## Results for crystals of space group P4/mcc that contain silicon: volume per atom, formation energy and lattice parameter c

I calculated the volume per atom, formation energy and lattice parameter c of 14 crystals of space group P4/mcc that contain silicon with PBE, using VASP, and the values are collected below. The mean atomic mass is not a calculated result but follows from the formula.

<table>
<tr><th>crystal</th><th>volume per atom (Å³)</th><th>formation energy (eV/atom)</th><th>c (Å)</th><th>mean atomic mass (u)</th></tr>
<tr><td>Ta4NiSi</td><td>16.0</td><td>-0.41</td><td>4.93</td><td>135.10</td></tr>
<tr><td>Hf4CrSi</td><td>18.8</td><td>-0.27</td><td>5.19</td><td>132.34</td></tr>
<tr><td>Nb4MnSi</td><td>16.5</td><td>-0.24</td><td>5.09</td><td>75.77</td></tr>
<tr><td>Nb4CoSi</td><td>16.2</td><td>-0.36</td><td>5.02</td><td>76.44</td></tr>
<tr><td>Zr4CoSi</td><td>19.0</td><td>-0.48</td><td>5.35</td><td>75.32</td></tr>
<tr><td>Ti4CoSi</td><td>15.3</td><td>-0.43</td><td>5.02</td><td>46.41</td></tr>
<tr><td>Nb4FeSi</td><td>16.1</td><td>-0.31</td><td>5.09</td><td>75.93</td></tr>
<tr><td>Hf4NiSi</td><td>18.4</td><td>-0.51</td><td>5.17</td><td>133.46</td></tr>
<tr><td>Nb4WSi</td><td>17.6</td><td>-0.06</td><td>5.20</td><td>97.26</td></tr>
<tr><td>Nb4VSi</td><td>16.9</td><td>-0.14</td><td>5.15</td><td>75.11</td></tr>
<tr><td>V4FeSi</td><td>13.2</td><td>-0.21</td><td>4.80</td><td>47.95</td></tr>
<tr><td>MnW4Si</td><td>14.7</td><td>-0.02</td><td>4.91</td><td>136.40</td></tr>
<tr><td>Nb4NiSi</td><td>16.2</td><td>-0.37</td><td>4.97</td><td>76.40</td></tr>
<tr><td>Tm4CrSi</td><td>24.5</td><td>-0.12</td><td>5.78</td><td>125.97</td></tr>
</table>

The largest lattice parameter c I found is that of Tm4CrSi (5.78 Å). The smallest lattice parameter c is that of V4FeSi (4.80 Å). Broadly, the volume per atom rises with the lattice parameter c across the table, though not in every case. This does not hold for Ti4CoSi and Nb4NiSi. With 5.02 Å against 4.97 Å, Ti4CoSi has the larger lattice parameter c, yet its volume per atom is smaller: 15.3 Å³ against 16.2 Å³.